**Crystals of space group P3m1: shear modulus, elastic constant C44 and elastic constant C33**

The table lists the shear modulus, elastic constant C44 and elastic constant C33 of 17 crystals of space group P3m1, all calculated with EAM in LAMMPS 22 Jul 2025. Some of these crystals exist only on paper, and calculations like these do not tell whether all of them can be made.

| crystal | shear modulus (GPa) | C44 (GPa) | C33 (GPa) |
|---|---|---|---|
| Co5CuAg6 | 45 | 39.4 | 220.9 |
| TiAlCu | 33 | 28.7 | 157.9 |
| CoPdPt | 70 | 61.7 | 356.9 |
| CoNiPd | 56 | 49.1 | 268.9 |
| CoCu2Ag | 33 | 28.6 | 232.6 |
| Co3Cu4Pt | 51 | 45.7 | 262.5 |
| Co3Ni2Pd | 64 | 57.5 | 308.4 |
| TiTaCo | 30 | 33.5 | 274.1 |
| Al2NiCuPt | 35 | 38.6 | 151.4 |
| CoCuAg | 39 | 33.8 | 219.0 |
| Co2Ni2CuPd | 59 | 51.4 | 280.4 |
| Fe2NiAg | 38 | 35.5 | 202.4 |
| Co5Ni4Ag | 57 | 46.9 | 267.1 |
| Ti2Cu3Ag | 33 | 33.8 | 190.5 |
| Co6Ni5Cu | 69 | 58.0 | 295.0 |
| Fe2Co7Pt | 52 | 56.9 | 319.7 |
| Fe3NiPdPt | 63 | 55.8 | 327.9 |

Of all entries, CoPdPt shows the highest elastic constant C33 and Al2NiCuPt the lowest, with 356.9 GPa and 151.4 GPa respectively. Taken over the whole table, a higher elastic constant C44 is mostly found together with a higher elastic constant C33. Compare CoCu2Ag and Al2NiCuPt. Although the elastic constant C33 of CoCu2Ag is higher (232.6 GPa against 151.4 GPa), its elastic constant C44 (28.6 GPa) is lower than the 38.6 GPa of Al2NiCuPt.